### Calculated band gaps of crystals of space group Pm that contain nitrogen

Values of band gaps were computed with r2SCAN in VASP for 8 crystals of space group Pm that contain nitrogen. They are listed below. All structures used here had previously been relaxed with PBE. Unlike the other columns, the mean atomic mass is not calculated but taken from the formula.

| crystal | mean atomic mass (u) | band gap (eV) |
|---|---|---|
| Si5GeN8 | 23.22 | 4.514 |
| Sc4Ga3BN8 | 31.99 | 2.228 |
| AlGaPN | 35.42 | 0.000 |
| Y3Sc4AlN8 | 36.60 | 0.662 |
| Y3Sc4GaN8 | 39.27 | 0.773 |
| Y3Sc4InN8 | 42.09 | 0.889 |
| Ta4NbWCN5 | 90.22 | 0.000 |
| Hf4W2C3N3 | 96.64 | 0.000 |

The band gap increases steadily along Y3Sc4AlN8 0.662 eV, Y3Sc4GaN8 0.773 eV, Y3Sc4InN8 0.889 eV, in which a single element is replaced by the heavier members of its group. Crystals with a higher mean atomic mass mostly have a smaller band gap. Y3Sc4InN8 has a higher mean atomic mass than AlGaPN (42.09 u against 35.42 u), but its band gap is larger (0.889 eV against 0.000 eV).